### Crystals of four elements and their transverse speed of sound, volume per atom, Young's modulus and longitudinal speed of sound

For each of 6 crystals of four elements, the transverse speed of sound, volume per atom, Young's modulus and longitudinal speed of sound were calculated using PET-OMat-S as implemented in UPET, and the results are collected in the following table.

```
crystal              transverse speed of sound (km/s)  volume per atom (Å³)  Young's modulus (GPa)  longitudinal speed of sound (km/s)
MgZn3Si4N8 (P1)                                 5.142                  10.6                    284                               8.772
MnCoNi3Pt3 (P-4m2)                              2.439                  13.1                    215                               4.563
Mn2Al4NiAg (Pmmm)                               3.071                  13.7                    144                               5.866
Mg2ZrHfS6 (R3)                                  2.736                  21.2                     79                               5.300
Si4Ge5Sn2C (P3m1)                               2.562                  22.3                     77                               4.796
NaLiGa2Se4 (C222_1)                             1.679                  27.0                     28                               3.334
```

Sorting by volume per atom and sorting by Young's modulus produce orders that are exact reverses of each other for all crystals listed. Across the table, the volume per atom is largest for NaLiGa2Se4 (27.0 Å³) and smallest for MgZn3Si4N8 (10.6 Å³).